Calculations with PBE, performed in CP2K 2026.2, provide the ionisation energy, band gap and electron affinity of the 8 films with (010) faces tabulated below. The crystal structures had been relaxed with LDA beforehand.

```
crystal         crystal structure    film  ionisation energy (eV)  band gap (eV)  electron affinity (eV)
K2PtS2(010)                  Immm  13.7 Å                    3.96           0.62                    3.35
TiO2(010)                    Pbcn  10.9 Å                    7.15           2.69                    4.46
TiZnMoO6(010)                  Cm   7.3 Å                    6.88           2.56                    4.32
Sb4Te3Se3(010)                 Cm   4.1 Å                    4.48           1.20                    3.28
Pt3Se4S2(010)                  Cm   3.7 Å                    4.62           0.21                    4.41
MgZnO2(010)                    Cm   8.1 Å                    5.66           2.14                    3.52
Ga3AlN4(010)                   Cm   6.3 Å                    5.81           2.18                    3.63
Si2GeN4(010)               P2_1/m   7.4 Å                    5.84           1.05                    4.79
```

Ordering the crystals by ionisation energy shows that the band gap mostly follows. Those with a higher ionisation energy usually have a larger band gap. A counterexample is provided by Si2GeN4(010) and MgZnO2(010). The former has the higher ionisation energy, 5.84 eV as opposed to 5.66 eV, but the smaller band gap, 1.05 eV as opposed to 2.14 eV. The largest band gap in the table belongs to TiO2(010) (2.69 eV), whereas the smallest band gap is found for Pt3Se4S2(010) (0.21 eV). The 3 crystals that contain oxygen have a mean band gap of 2.46 eV, compared with 1.05 eV for the remaining ones. With an ionisation energy of 5.81 eV, Ga3AlN4(010) is nearly matched by Si2GeN4(010) (5.84 eV) in this respect, yet the band gap differs markedly, being 2.18 eV for Ga3AlN4(010) and 1.05 eV for Si2GeN4(010).